The following table lists 11 selenium-doped crystals together with their distance to the site's neighbours, maximum atomic spin moment and change in volume per atom, values that were obtained from PBEsol calculations carried out in VASP.

| crystal | crystal structure | defect | mean distance to neighbours (Å) | max. spin moment of an atom (μB) | change in volume (%) |
|---|---|---|---|---|---|
| RbKIBr | P4/mmm | Se-doped, cell of 32 atoms | 3.390 | 0.49 | -1.1 |
| Mg3Br4F2 | I4/mmm | Se-doped, cell of 36 atoms | 2.679 | 0.46 | -0.1 |
| CrH12IN4Cl2 | C2/m | Se-doped, cell of 40 atoms | 2.321 | 2.84 | 0.0 |
| CsBr | CsCl type | Se-doped, cell of 32 atoms | 3.689 | 0.47 | 0.1 |
| CsClO3 | R3m | Se-doped, cell of 35 atoms | 1.681 | 0.19 | 0.6 |
| Cs2AgAuCl6 | I4/mmm | Se-doped, cell of 30 atoms | 2.441 | 0.46 | 0.7 |
| Li3ClO | Pm-3m | Se-doped, cell of 40 atoms | 2.698 | 0.24 | 1.0 |
| CsCl | CsCl type | Se-doped, cell of 32 atoms | 3.593 | 0.48 | 1.1 |
| FeCo3S8 | R-3 | Se-doped, cell of 24 atoms | 2.308 | 0.64 | 1.1 |
| K2BrCl | R-3m | Se-doped, cell of 28 atoms | 3.283 | 0.49 | 1.3 |
| PbF2 | R-3m | Se-doped, −3% biaxial strain in the (111) plane, cell of 24 atoms | 3.070 | 0.35 | 9.1 |

The maximum atomic spin moment offers little guidance as to the distance to the site's neighbours here, since the two show no clear connection across the table. Averaging the distance to the site's neighbours separately gives 3.260 Å for the 4 crystals that contain bromine and 2.587 Å for the rest of the table. Of all the crystals listed, Se-doped CsBr shows the largest distance to the site's neighbours (3.689 Å), while the smallest distance to the site's neighbours belongs to Se-doped CsClO3 (1.681 Å).